Here we compare 7 films with (100) faces that contain oxygen by their band gap, electron affinity and ionisation energy. All values come from calculations with PBEsol in Quantum ESPRESSO 7.5.

```
crystal	crystal structure	film	band gap (eV)	electron affinity (eV)	ionisation energy (eV)
TiSiO4(100)	Cmmm	12.5 Å	1.26	6.3	7.587
HfSnO4(100)	Cmmm	16.9 Å	1.39	6.0	7.395
RbAuO2(100)	Cmcm	4.7 Å	1.60	1.7	3.259
Sr2MgWO6(100)	I4/m	11.1 Å	1.91	3.6	5.474
TiO2(100)	–	14 Å, O at the surface	2.18	5.4	7.597
ZrO2(100)	P4_2/nmc	14.3 Å	3.45	2.3	5.764
HfO2(100)	P4_2/nmc	7.1 Å	3.76	2.0	5.790
```

In most cases, a crystal with a larger electron affinity also shows a higher ionisation energy. Compare Sr2MgWO6(100) with HfO2(100): the electron affinity is 3.6 eV for Sr2MgWO6(100) and 2.0 eV for HfO2(100), while the ionisation energy is 5.474 eV and 5.790 eV. So the crystal with the larger electron affinity here has the lower ionisation energy.